Minimum direct gaps of crystals that contain zinc

The following table gives calculated minimum direct gaps for 7 crystals that contain zinc. The calculations used PBEsol and were carried out with FLEUR. Before the present calculations, each structure was relaxed with r2SCAN. The mean atomic mass is determined by the formula and is therefore independent of the method used.

| crystal | minimum direct gap (eV) | mean atomic mass (u) |
|---|---|---|
| ZnF2 (rutile) | 3.445 | 34.46 |
| Mg3Zn2O5 (Immm) | 2.996 | 28.37 |
| ZrZnN2 (P3m1) | 2.632 | 46.15 |
| ZnO (rock salt) | 2.223 | 40.69 |
| ZnGeO3 (R3c) | 1.792 | 37.20 |
| ZnAlAsS (R3m) | 1.208 | 49.84 |
| ZnCdSeS (Pmm2) | 0.845 | 72.21 |

The mean atomic mass and the minimum direct gap broadly move in opposite directions: where the mean atomic mass is higher, the minimum direct gap is usually smaller. ZrZnN2 and ZnGeO3 run against the tendency: with a mean atomic mass of 46.15 u against 37.20 u, ZrZnN2 has the higher mean atomic mass, whereas its minimum direct gap, 2.632 eV against 1.792 eV, is larger.